We report calculated elastic constant C11 and elastic constant C44 for 15 crystals of space group F-43m. Calculations used PET-OMat-S in UPET. Unlike the other columns, the mean atomic mass follows from the chemical formula rather than from calculation.

| crystal | C11 (GPa) | C44 (GPa) | mean atomic mass (u) |
|---|---|---|---|
| LiAlAgAu | 68.4 | 41.85 | 84.7 |
| MoTeS | 81.4 | 25.22 | 85.2 |
| MnCoNiGe | 151.7 | 101.83 | 61.3 |
| AlCoNiIr | 213.6 | 135.77 | 84.2 |
| ScHfIr4 | 333.5 | 122.22 | 165.4 |
| CoNi2Pd | 122.6 | 101.63 | 70.7 |
| CdAg2Pb | 41.8 | 4.36 | 133.8 |
| Cu2AgSn | 81.9 | 22.17 | 88.4 |
| FeCoNiPb | 99.4 | 6.41 | 95.2 |
| LuYCo4 | 133.3 | 31.88 | 83.3 |
| CuAgPdSn | 106.4 | 46.28 | 99.1 |
| KNbCdWO6 | 303.8 | 51.89 | 52.4 |
| LuAlNiRe | 170.4 | 49.80 | 111.7 |
| Mg2GaTl | 36.5 | 10.02 | 80.7 |
| ScHfNi4 | 229.4 | 79.40 | 76.4 |

The elastic constant C44 of AlCoNiIr, 135.77 GPa, is the maximum of the set. The minimum, 4.36 GPa, belongs to CdAg2Pb. The data show a general trend of elastic constant C11 rising with elastic constant C44. LiAlAgAu deviates from this trend: its elastic constant C44 (41.85 GPa) exceeds that of FeCoNiPb (6.41 GPa), yet its elastic constant C11 (68.4 GPa) is lower than that of FeCoNiPb (99.4 GPa). Crystals that contain nickel (6 in total) show a mean elastic constant C44 of 79.14 GPa, compared with 39.54 GPa for the others.